# Computed volume per atom, elastic constant C12, density of states near the Fermi level and minimum optical phonon frequency of crystals of space group P-6m2

This table covers 13 crystals of space group P-6m2. The columns give volume per atom, elastic constant C12, density of states near the Fermi level and minimum optical phonon frequency, calculated with PBEsol using the unnamed code.

| crystal | volume per atom (Å³) | C12 (GPa) | DOS within 0.2 eV of the Fermi level (states/eV per atom) | min. optical phonon at Γ (cm⁻¹) |
|---|---|---|---|---|
| Ta2Nb2VN5 | 10.234 | 213.3 | 0.1 | 90.95 |
| Pt3Ru3W2 | 14.371 | 240.0 | 0.6 | 94.20 |
| CrMoCN | 8.983 | 189.4 | 0.4 | 141.35 |
| TaMo3N4 | 10.018 | 203.9 | 0.3 | 126.91 |
| TiAl2Rh | 15.053 | 80.1 | 0.8 | 132.55 |
| TiAgPt2 | 15.463 | 142.4 | 0.8 | 52.38 |
| NbMoSiC | 13.092 | 158.2 | 0.5 | 107.82 |
| W2SiGe | 15.130 | 139.8 | 0.3 | 145.10 |
| AgPd2Sn | 19.020 | 127.8 | 0.4 | 124.78 |
| Sr2NiCuAs2 | 21.316 | 59.8 | 0.5 | 77.07 |
| Ta2WCN2 | 10.614 | 262.5 | 0.3 | 120.70 |
| Mo2SbP | 16.465 | 112.0 | 0.6 | 165.58 |
| NiAg3 | 15.141 | 118.0 | 0.6 | 52.88 |

Where the volume per atom is larger, the elastic constant C12 is usually lower. One exception involves Pt3Ru3W2 and CrMoCN. Of the two, Pt3Ru3W2 has the larger volume per atom, 14.371 Å³ to 8.983 Å³. Its elastic constant C12, at 240.0 GPa, is higher than the 189.4 GPa of CrMoCN. A further exception is TiAgPt2 compared with TiAl2Rh. The volume per atom of TiAgPt2 is larger: 15.463 Å³ versus 15.053 Å³. Its elastic constant C12 is still higher: 142.4 GPa versus 80.1 GPa. Of all entries, Ta2WCN2 has the highest elastic constant C12 (262.5 GPa). Sr2NiCuAs2 has the lowest (59.8 GPa).